Exercise on crystals of four elements: band gaps

For this exercise we calculated the band gaps of 11 crystals of four elements with optB88-vdW, using Quantum ESPRESSO, and collected the results in the table. Keep in mind that the geometries come from a rev-vdW-DF2 relaxation carried out beforehand. No calculation is behind the mean atomic mass. The formula of each crystal determines it.

| crystal | structure | mean atomic mass (u) | band gap (eV) |
|---|---|---|---|
| TaMoTe3Se | P-3m1 | 123.1 | 0.000 |
| ZrWMo2Se8 | Pmm2 | 91.6 | 0.000 |
| GeBiSbTe4 | R3m | 130.5 | 0.352 |
| ScGe2SbS5 | P3m1 | 52.5 | 0.822 |
| SnBi2Sb2Te7 | P3m1 | 139.4 | 0.185 |
| Ge2BiSbTe5 | P3m1 | 123.8 | 0.391 |
| Si3SnPbC3 | P3m1 | 55.8 | 0.000 |
| Hf2PtSe4S2 | P3m1 | 103.6 | 0.285 |
| Ta2W2Te3Se5 | P3m1 | 125.6 | 0.000 |
| ScGe2SbSe5 | P3m1 | 78.5 | 0.636 |
| AlBAsN | P3m1 | 31.7 | 0.000 |

Among the crystals that contain germanium, 4 in number, the band gap averages 0.550 eV. The other crystals average 0.067 eV. We looked for a link between the band gap and the mean atomic mass in this table and found none that is clear.